### Calculated lattice parameter a, formation energy, density and density of states near the Fermi level for crystals of space group Cmme that contain oxygen

For 6 crystals of space group Cmme that contain oxygen, the lattice parameter a, formation energy, density and density of states near the Fermi level were calculated with PBEsol, using VASP 6.6.1, and the results are collected in the following table.

\begin{tabular}{lrrrr}
\hline
crystal & a (Å) & formation energy (eV/atom) & density (g/cm³) & DOS within 0.2 eV of the Fermi level (states/eV per atom) \\
\hline
InAuO & 6.20 & -0.29 & 9.21 & 0.1 \\
CuHgO & 5.65 & -0.18 & 8.84 & 0.4 \\
InAgO & 6.76 & -0.32 & 7.36 & 0.1 \\
InCuO & 5.95 & -0.47 & 6.32 & 0.1 \\
CaAgO2 & 6.82 & -1.65 & 5.71 & 0.2 \\
MgCuO2 & 6.01 & -1.71 & 5.33 & 0.3 \\
\hline
\end{tabular}

The formation energy is highest for CuHgO, at −0.18 eV/atom, and lowest for MgCuO2, at −1.71 eV/atom. A tendency can be seen in the table: a higher formation energy mostly comes with a higher density. An exception is CuHgO. Its formation energy of −0.18 eV/atom exceeds the −0.29 eV/atom of InAuO, but its density, 8.84 g/cm³, is lower than that of InAuO, 9.21 g/cm³.